### A look at volume per atom and density across crystals that contain titanium

We calculated volume per atom and density for 9 crystals that contain titanium with SevenNet-l3i5, using SevenNet, and put the results in the table below. The mean atomic mass is fixed by the formula alone and isn't an output of the calculations.

| crystal | volume per atom (Å³) | mean atomic mass (u) | density (g/cm³) |
|---|---|---|---|
| Ti4NbN5 (C2/m) | 9.9 | 35.44 | 5.96 |
| CdTiO3 (cubic perovskite) | 11.7 | 41.65 | 5.89 |
| LaTiO3 (P3m1) | 13.9 | 46.95 | 5.61 |
| Ba2TiMoO6 (Fm-3m) | 13.6 | 51.45 | 6.26 |
| TiRuBi2O6 (P4/mmm) | 12.5 | 66.29 | 8.81 |
| Ti4W3MoSi8 (Pm) | 14.5 | 66.48 | 7.61 |
| TiNbCu2 (P2/m) | 14.7 | 66.97 | 7.59 |
| Ti4TaAlGa4 (C2/m) | 16.0 | 67.83 | 7.05 |
| TiTaSi2Ge2 (C2) | 15.4 | 71.71 | 7.74 |

The largest volume per atom in the table belongs to Ti4TaAlGa4, at 16.0 Å³, and the smallest to Ti4NbN5, at 9.9 Å³. Roughly speaking, crystals with a higher mean atomic mass tend to have a larger volume per atom too. It doesn't hold for TiRuBi2O6 compared with LaTiO3. Its mean atomic mass is higher (66.29 u against 46.95 u), yet its volume per atom, at 12.5 Å³, is smaller than that of LaTiO3, at 13.9 Å³.